**Work function and density of states near the Fermi level of films that contain silicon from calculation**

The table below lists the work function and density of states near the Fermi level of 8 films that contain silicon. I calculated all values with PBE in VASP. All structures come from an earlier relaxation with PBEsol.

| crystal | crystal structure | film | work function (eV) | DOS within 0.2 eV of the Fermi level (states/eV per atom) |
|---|---|---|---|---|
| YSi2(11-20) | P6/mmm | 10.2 Å | 3.8 | 0.377 |
| W2SiC(11-20) | P-6m2 | 10.4 Å | 4.5 | 0.460 |
| LaCu2Si2(100) | I4/mmm | 8.2 Å | 3.8 | 0.496 |
| CoPtSiGe(010) | Pmc2_1 | 6.0 Å | 4.6 | 0.543 |
| NbSi2(0001) | P6_422 | 11.0 Å | 4.0 | 0.757 |
| ZrTiSiGe(100) | P2_1/m | 9.7 Å | 3.9 | 0.855 |
| ZrSi(010) | Cmcm | 9.9 Å | 3.2 | 0.915 |
| ZrCo2Si2(100) | I4/mmm | 7.4 Å | 4.5 | 1.008 |

- The density of states near the Fermi level ranges from 0.377 states/eV per atom for YSi2(11-20) to 1.008 states/eV per atom for ZrCo2Si2(100).
- As far as this table goes, the work function does not follow the density of states near the Fermi level in any recognisable way.
- The 3 crystals that contain zirconium have a mean density of states near the Fermi level of 0.926 states/eV per atom, the others one of 0.527 states/eV per atom.